Below are density and formation energy of 10 crystals of space group R3. None of the values is measured. They were computed in VASP with PBEsol. Mean atomic mass is derived from the formula. It is not an output of the calculations.

| crystal | density (g/cm³) | formation energy (eV/atom) | mean atomic mass (u) |
|---|---|---|---|
| CaTiFe2O6 | 4.6 | −2.2289 | 29.6 |
| SrTiFe2O6 | 5.2 | −2.2003 | 34.3 |
| BaTiFe2O6 | 5.6 | −2.1347 | 39.3 |
| Li2ZrWO6 | 6.0 | −2.6437 | 38.5 |
| LuYScAlO6 | 6.1 | −3.4263 | 43.2 |
| FeCuSn2O6 | 6.5 | −1.3085 | 45.3 |
| Mn2BiSbO6 | 7.4 | −1.4936 | 53.7 |
| FeRuBiSbO6 | 8.1 | −1.1291 | 58.4 |
| LiPb2BiO6 | 8.6 | −1.1657 | 72.6 |
| CrFeBi2O6 | 8.6 | −1.4443 | 62.2 |

The mean atomic mass and the density tend to rise together. Crystals with a higher mean atomic mass mostly have a higher density. BaTiFe2O6 and Li2ZrWO6 form an exception. BaTiFe2O6 has a higher mean atomic mass (39.3 u against 38.5 u). Its density is lower all the same (5.6 g/cm³ against 6.0 g/cm³). BaTiFe2O6 has the heavier atoms. Yet Li2ZrWO6 is the denser crystal. The atoms of BaTiFe2O6 occupy 11.6 Å³ each, against 10.7 Å³. Density is mass over volume per atom. The extra volume outweighs the extra mass.